GPAW calculations at the PBEsol level gave the band gap, mean nearest-neighbour distance, electron affinity and surface energy of the 19 films that contain cadmium listed here.

```
crystal           crystal structure    film  band gap (eV)  mean nearest-neighbour distance (Å)  electron affinity (eV)  surface energy (J/m²)
CdSnAs2(110)                  I-42d   6.5 Å          0.246                                 2.59                     4.7                   0.57
SrCd2As2(0001)                P-3m1   7.3 Å          0.265                                 2.73                     4.0                   0.52
RbYCdAs2(010)                Cmc2_1   7.5 Å          0.490                                 2.76                     2.9                   0.90
Cd5HgTe3Se3(010)                 Cm  13.4 Å          0.829                                 2.65                     4.5                   0.27
Cd3Te2Se(010)                  Imm2  20.2 Å          0.897                                 2.68                     4.4                   0.27
CdPbTe2(11-20)                 R-3m   4.4 Å          0.986                                 2.82                     3.9                   0.20
CaCd2As2(11-20)               P-3m1   4.4 Å          1.092                                 2.70                     3.6                   0.67
Cd2TeSe(11-20)                  R3m  11.1 Å          1.155                                 2.64                     4.2                   0.28
CdTe(110)               zinc blende  13.9 Å          1.220                                 2.77                     4.0                   0.28
CdPb2S3(100)                   Immm   8.0 Å          1.223                                 2.56                     3.4                   0.46
MgCdSe2(11-20)                 R-3m   3.9 Å          1.238                                 2.53                     4.1                   0.47
CdSe(10-10)                wurtzite   7.5 Å          1.304                                 2.56                     4.4                   0.30
CdS(10-10)                 wurtzite  14.3 Å          1.324                                 2.48                     4.6                   0.40
ZnCdTeSe(11-20)                 R3m   8.6 Å          1.496                                 2.50                     4.0                   0.33
Cd3TeSeS(11-20)                P3m1   6.5 Å          1.519                                 2.56                     4.0                   0.32
Cd2PbS3(100)                   Imm2   6.3 Å          1.527                                 2.54                     3.6                   0.32
ZnCdSe2(010)                 Pmc2_1   7.2 Å          1.596                                 2.48                     4.0                   0.33
CdZnS2(11-20)                  P3m1   5.9 Å          2.263                                 2.32                     3.9                   0.42
ZnCdTe2(11-20)                 P3m1   4.4 Å          2.493                                 2.60                     3.1                   0.23
```

- Band gap and mean nearest-neighbour distance mostly move in opposite directions here.
- CdTe(110) runs against this: its band gap is larger than that of CdSnAs2(110) (1.220 eV against 0.246 eV), but its mean nearest-neighbour distance is larger (2.77 Å against 2.59 Å).
- Averaged over the 4 crystals that contain zinc, the band gap is 1.962 eV. The remaining crystals average 1.021 eV.